Computed band gaps of crystals that contain aluminium

We calculated band gaps for 11 crystals that contain aluminium. The method was RPBE. The program was VASP. The results are listed below. The input structures had been relaxed with PBEsol. The mean atomic mass is derived from the formula, not from the calculations.

```
crystal,structure,mean atomic mass (u),band gap (eV)
ScAlN2,I4_1/amd,25.0,0.99
Al3Ga2In4Sb3As6,Cm,83.0,0.00
AlB2N3,P3m1,15.1,3.03
AlN,wurtzite,20.5,4.22
Al2AsP,R3m,40.0,1.46
CsAlSiO4,C2,36.0,4.93
NbAlO4,C2/m,30.6,3.57
Al2SiO5,P-1,20.3,5.79
YAl8Fe4,I4/mmm,40.6,0.00
Al2CoNi,P4/mmm,42.9,0.00
AlGa4SbP4,Cm,55.2,0.79
```

- The band gaps mostly run against the mean atomic masses. A crystal with a higher mean atomic mass usually has a smaller band gap.
- CsAlSiO4 and AlB2N3 run against this tendency. The mean atomic mass of CsAlSiO4 is higher, at 36.0 u against 15.1 u. Yet its band gap is larger, at 4.93 eV against 3.03 eV.
- For the 3 crystals that contain oxygen, the band gap averages 4.76 eV. For all others it averages 1.31 eV.

Whether all of these crystals can be made is not shown by these calculations. Some have never been made.